Results for crystals that contain oxygen, minimum direct gaps

Here are the calculated minimum direct gaps for 7 crystals that contain oxygen, obtained with G0W0@PBE in VASP. Before these calculations, the structures were relaxed with PBE, a different method. The mean atomic masses are taken from the formulas and were not calculated.

```
crystal             mean atomic mass (u)  minimum direct gap (eV)
CO2 (P4_12_12)                        15                    9.823
TiO2 (Fd-3m)                          27                    5.457
CaZr2PbO6 (P4/mmm)                    53                    3.417
SrTi2SnO6 (P4/mmm)                    40                    3.000
MgZn3O4 (Pmm2)                        36                    2.290
Sr2TiPbO6 (P4mm)                      53                    1.980
Cs2O (R-3m)                           94                    1.421
```

There is a tendency for the minimum direct gap to be smaller in crystals whose mean atomic mass is higher. An exception is CaZr2PbO6: its mean atomic mass is higher than that of MgZn3O4 (53 u against 36 u), yet its minimum direct gap is larger (3.417 eV against 2.290 eV).